# Table: maximum zone-centre phonon frequency without LO shift and minimum optical phonon frequency of crystals that contain oxygen

I've put the maximum zone-centre phonon frequency without LO shift and minimum optical phonon frequency of 11 crystals that contain oxygen into the table below. The figures come from MACE-MPA-0 calculations run in MACE 0.3.16. Just to be clear, the mean atomic masses are not computed results but are simply derived from the formulae.

| crystal | structure | mean atomic mass (u) | max. phonon at Γ, no LO shift (cm⁻¹) | min. optical phonon at Γ (cm⁻¹) |
|---|---|---|---|---|
| Li2LaNdO4 | I-4m2 | 45.1 | 442.74 | -208.68 |
| MgCuO2 | Amm2 | 30.0 | 449.95 | 124.29 |
| MgZnSn2O4 | Pmmm | 48.9 | 460.33 | -288.49 |
| CaNiO2 | Cmcm | 32.7 | 544.20 | -119.71 |
| CaAlNO | Pmc2_1 | 24.3 | 676.31 | 121.34 |
| Sr2MnTeO6 | I4/m | 45.4 | 681.52 | -62.21 |
| LuAl3O6 | R3 | 35.2 | 712.89 | 160.27 |
| La2ScTaO7 | Cmmm | 56.0 | 716.04 | -235.94 |
| LuYAl2O6 | R3 | 41.4 | 746.25 | 83.84 |
| K2ZrZnO4 | F-43m | 37.3 | 881.63 | -171.10 |
| TiCdSi2O7 | C2 | 29.9 | 977.01 | 11.00 |

- On the whole, crystals with a higher minimum optical phonon frequency have a lower mean atomic mass, though not without exceptions.
- The trend breaks down for LuAl3O6 and TiCdSi2O7. Although LuAl3O6 has the higher minimum optical phonon frequency of the two (160.27 cm⁻¹ and 11.00 cm⁻¹), its mean atomic mass is higher than that of TiCdSi2O7 (35.2 u and 29.9 u).
- Averaged over the 3 crystals that contain aluminium, the minimum optical phonon frequency is 121.82 cm⁻¹. For the others it is -118.86 cm⁻¹.

The negative entries in the phonon table are imaginary frequencies written as negative numbers. Wherever one appears, the structure isn't stable in this form.